# Table of gap between filled and empty levels and maximum shift of a host atom for point defects in crystals that contain selenium

This table lists the gap between filled and empty levels and maximum shift of a host atom of 8 point defects in crystals that contain selenium, as calculated with r2SCAN+D3(BJ) in the unnamed code.

```json
[
  {"crystal": "Se", "crystal structure": "P3_121", "defect": "H interstitial, cell of 28 atoms", "gap between filled and empty levels (eV)": 0.00, "max. shift of a host atom (Å)": 0.30},
  {"crystal": "Ga2In2TeSe3", "crystal structure": "R3m", "defect": "Ga interstitial, cell of 33 atoms", "gap between filled and empty levels (eV)": 0.00, "max. shift of a host atom (Å)": 0.32},
  {"crystal": "Ti2Sn3Se2S8", "crystal structure": "P3m1", "defect": "Sn-on-Ti antisite (site 2 of 2), cell of 45 atoms", "gap between filled and empty levels (eV)": 0.00, "max. shift of a host atom (Å)": 0.11},
  {"crystal": "Ag4Bi4Se7S", "crystal structure": "R3m", "defect": "Ag interstitial, cell of 33 atoms", "gap between filled and empty levels (eV)": 0.00, "max. shift of a host atom (Å)": 2.23},
  {"crystal": "Zr2TiSe4S2", "crystal structure": "P3m1", "defect": "Zr vacancy (next to 3 S and 3 Se), cell of 35 atoms", "gap between filled and empty levels (eV)": 0.19, "max. shift of a host atom (Å)": 1.12},
  {"crystal": "MoSe2", "crystal structure": "P6_3/mmc", "defect": "Se vacancy, cell of 23 atoms", "gap between filled and empty levels (eV)": 0.28, "max. shift of a host atom (Å)": 0.05},
  {"crystal": "Al2Se5", "crystal structure": "C2/m", "defect": "Se interstitial, cell of 36 atoms", "gap between filled and empty levels (eV)": 0.92, "max. shift of a host atom (Å)": 0.64},
  {"crystal": "GaInSeS", "crystal structure": "P-6m2", "defect": "In-on-Ga antisite, cell of 32 atoms", "gap between filled and empty levels (eV)": 1.23, "max. shift of a host atom (Å)": 0.17}
]
```

No clear relation between maximum shift of a host atom and gap between filled and empty levels can be seen in this table.